**Mean nearest-neighbour distance, band gap, work function and surface energy of films that contain oxygen**

The table below lists the mean nearest-neighbour distance, band gap, work function and surface energy of 14 films that contain oxygen, calculated with r2SCAN in the unnamed code.

| crystal | crystal structure | film | mean nearest-neighbour distance (Å) | band gap (eV) | work function (eV) | surface energy (J/m²) |
|---|---|---|---|---|---|---|
| LaTiO3(100) | Pnma | 8.4 Å | 2.03 | 0.00 | 2.723 | 1.28 |
| Ti2O(10-10) | CdI2 type | 12.9 Å | 2.09 | 0.00 | 3.793 | 2.95 |
| Zr3O2(10-11) | R-3c | 9.2 Å | 2.19 | 0.00 | 2.913 | 1.77 |
| LiNb2O5(010) | Pmmn | 18.2 Å | 1.90 | 0.00 | 3.110 | 0.91 |
| HfO2(110) | P4_2/mnm | 3.5 Å | 2.04 | 0.00 | 5.915 | 2.28 |
| LiTiO2(100) | I4_1/amd | 10.2 Å | 1.98 | 0.00 | 1.921 | 1.18 |
| Sr2AlO4(001) | I4/mmm | 6.2 Å | 2.10 | 0.00 | 4.188 | 0.67 |
| RuO2(001) | rutile | 6.2 Å | 1.86 | 0.00 | 4.514 | 1.98 |
| CsSeO4(001) | I4_1/amd | 3.6 Å | 1.94 | 0.00 | 7.678 | 0.14 |
| Nb4O5(001) | P4_2/nmc | 4.8 Å | 2.01 | 0.00 | 4.200 | 2.20 |
| Ca2CuO3(100) | Immm | 4.8 Å | 1.99 | 0.00 | 3.565 | 1.82 |
| ZrTi2N2O(110) | I4mm | 8.7 Å | 2.10 | 0.00 | 2.202 | 1.25 |
| Cd5HgO6(010) | C2/m | 10.0 Å | 2.28 | 0.00 | 4.872 | 1.50 |
| Sc6In2O(111) | Fm-3m | 5.1 Å | 2.44 | 0.00 | 3.994 | 1.30 |

The surface energy and the mean nearest-neighbour distance vary largely independently of each other across the table. Of all the crystals listed, Sc6In2O(111) comes out with the largest mean nearest-neighbour distance (2.44 Å), while RuO2(001) has the smallest (1.86 Å).